Calculated mean nearest-neighbour distance, density and band gap for crystals that contain hafnium

This table collects calculated values for 10 crystals that contain hafnium. The properties shown are mean nearest-neighbour distance, density and band gap, and every value comes from LAK calculations in VASP 6.6.1.

| crystal | structure | mean nearest-neighbour distance (Å) | density (g/cm³) | band gap (eV) |
|---|---|---|---|---|
| MgHfAl2O6 | P4/mmm | 1.95 | 6.1 | 2.924 |
| HfSi2GeO8 | Immm | 1.83 | 6.4 | 3.337 |
| ZrHfO4 | I-4m2 | 2.07 | 6.4 | 4.691 |
| BaSrZrHfO6 | F-43m | 2.26 | 6.7 | 4.113 |
| HfTi4CrN6 | P3m1 | 2.15 | 7.0 | 0.000 |
| HfGeO4 | I4_1/a | 1.85 | 8.3 | 5.046 |
| Hf2TiSnPb4O12 | I4mm | 2.09 | 9.2 | 3.043 |
| HfPtSi | half-Heusler | 2.64 | 11.8 | 1.608 |
| HfC | rock salt | 2.33 | 12.5 | 0.000 |
| HfRu | CsCl type | 2.83 | 13.3 | 0.000 |

Among these crystals, the density is highest for HfRu, where it reaches 13.3 g/cm³. It is lowest for MgHfAl2O6, at 6.1 g/cm³. In this table, a higher density mostly comes with a larger mean nearest-neighbour distance. We should read this as a tendency, since not every pair of crystals follows it. We can see an exception when we compare HfGeO4 with ZrHfO4. HfGeO4 has the higher density (8.3 g/cm³ against 6.4 g/cm³), and yet its mean nearest-neighbour distance of 1.85 Å is smaller than the 2.07 Å of ZrHfO4. It helps to compare groups. Among the 6 crystals that contain oxygen, the density averages 7.2 g/cm³, whereas the remaining crystals average 11.2 g/cm³.